Computed effective hole mass, effective electron mass and mean nearest-neighbour distance of selected crystals of space group P3m1

VASP 6.6.1 calculations at the LDA level gave the effective hole mass, effective electron mass and mean nearest-neighbour distance of 10 crystals of space group P3m1 shown in the table.

| crystal | hole mass (mₑ) | electron mass (mₑ) | mean nearest-neighbour distance (Å) |
|---|---|---|---|
| MgZn2CdO4 | 0.6 | 0.170 | 1.97 |
| Al4TeSe2S | 0.3 | 0.525 | 2.46 |
| GaIn2AsP2 | 0.1 | 0.035 | 2.45 |
| Y2Al3GaN6 | 0.6 | 0.407 | 2.13 |
| MgZn3O4 | 0.7 | 0.210 | 1.95 |
| CuI | 0.5 | 0.193 | 2.54 |
| ZnCdSeS | 0.3 | 0.098 | 2.40 |
| AlInP2 | 0.3 | 0.349 | 2.40 |
| ScGa5N6 | 0.6 | 0.221 | 1.94 |
| YGa5N6 | 0.7 | 0.195 | 1.95 |

The largest mean nearest-neighbour distance in the table is that of CuI, 2.54 Å, and the smallest is that of ScGa5N6, 1.94 Å. For most crystals in the table, a larger mean nearest-neighbour distance corresponds to a smaller effective hole mass. CuI has a larger mean nearest-neighbour distance than GaIn2AsP2 (2.54 Å against 2.45 Å), but its effective hole mass is larger (0.5 mₑ against 0.1 mₑ).